**Calculated defect formation energy and density of states near the Fermi level of aluminium vacancies**

Calculations with PBEsol in VASP provide the defect formation energy and density of states near the Fermi level of the 6 aluminium vacancies gathered in the table below.

| crystal | crystal structure | defect | defect formation energy (eV) | DOS within 0.4 eV of the Fermi level (states/eV per atom) |
|---|---|---|---|---|
| La6MgAl | P4/mmm | Al vacancy, cell of 31 atoms | 2.406 | 1.345 |
| Al6Ga | C2/m | Al vacancy (next to 12 Al), cell of 34 atoms | 0.784 | 0.406 |
| Al8Cd2NiPt | P2/m | Al vacancy (next to 3 Cd and 1 Pt), cell of 23 atoms | 0.400 | 0.370 |
| Al5CuMo2 | P4/mmm | Al vacancy (next to 6 Al, 2 Cu and 4 Mo), cell of 31 atoms | 3.092 | 0.362 |
| Al3CuAg | P3m1 | Al vacancy (12-fold site), cell of 29 atoms | 0.192 | 0.290 |
| AlB2AsP2 | Cm | Al vacancy, +3% biaxial strain in the (10-10) plane, cell of 23 atoms | −0.830 | 0.159 |

- The densities of states near the Fermi level range from 0.159 states/eV per atom for the Al vacancy in AlB2AsP2 up to 1.345 states/eV per atom for the Al vacancy in La6MgAl.
- Comparing the density of states near the Fermi level with the defect formation energy, one finds that the two mostly rise together, a higher density of states near the Fermi level going with a higher defect formation energy in most of the table.
- A departure from this tendency is seen for the Al vacancy in Al6Ga and the Al vacancy in Al5CuMo2. Of the two, the Al vacancy in Al6Ga has the higher density of states near the Fermi level, 0.406 states/eV per atom compared with 0.362 states/eV per atom, whereas its defect formation energy, 0.784 eV, is lower than the 3.092 eV of the Al vacancy in Al5CuMo2.

Only neutral defects are treated, and each energy is for atoms exchanged with the pure elements.